Ionisation energy, electron affinity and band gap of films with (110) faces

Below are ionisation energy, electron affinity and band gap for 12 films with (110) faces. The values come from revTPSS calculations run in VASP. These calculations used structures already relaxed with PBEsol.

```
crystal,crystal structure,film,ionisation energy (eV),electron affinity (eV),band gap (eV)
SiGe(110),zinc blende,"9.8 Å, H-capped",4.58,3.545,1.039
BaSrTe2(110),–,"10 Å, Sr at the surface",4.35,2.664,1.687
LaSO(110),Cmce,10.7 Å,3.50,1.514,1.990
TiSnS4(110),Imma,7.5 Å,6.13,5.415,0.710
LiInSe2(110),I-42d,6.3 Å,5.82,3.736,2.081
Cs2TiBr2Cl4(110),Imm2,18.0 Å,6.17,4.293,1.873
CuBS2(110),I-42d,5.3 Å,5.60,4.444,1.160
CsCl(110),CsCl type,11.5 Å,5.48,0.730,4.749
In2TeS(110),Pmn2_1,7.8 Å,5.45,4.580,0.868
Si(110),diamond,"7.7 Å, H-capped",4.84,3.636,1.204
AgBr(110),–,"14 Å, Ag at the surface",5.30,4.448,0.849
Zn5Se3S2(110),–,"10 Å, S at the surface",5.76,3.742,2.016
```

Band gap and electron affinity tend to move in opposite directions. A larger band gap usually comes with a smaller electron affinity. The tendency does not always hold. For Cs2TiBr2Cl4(110), the band gap is larger than for SiGe(110) (1.873 eV against 1.039 eV), and still its electron affinity is larger (4.293 eV against 3.545 eV). Similar band gap does not mean similar electron affinity. For LaSO(110) and Zn5Se3S2(110), the band gap is 1.990 eV and 2.016 eV, the electron affinity 1.514 eV and 3.742 eV.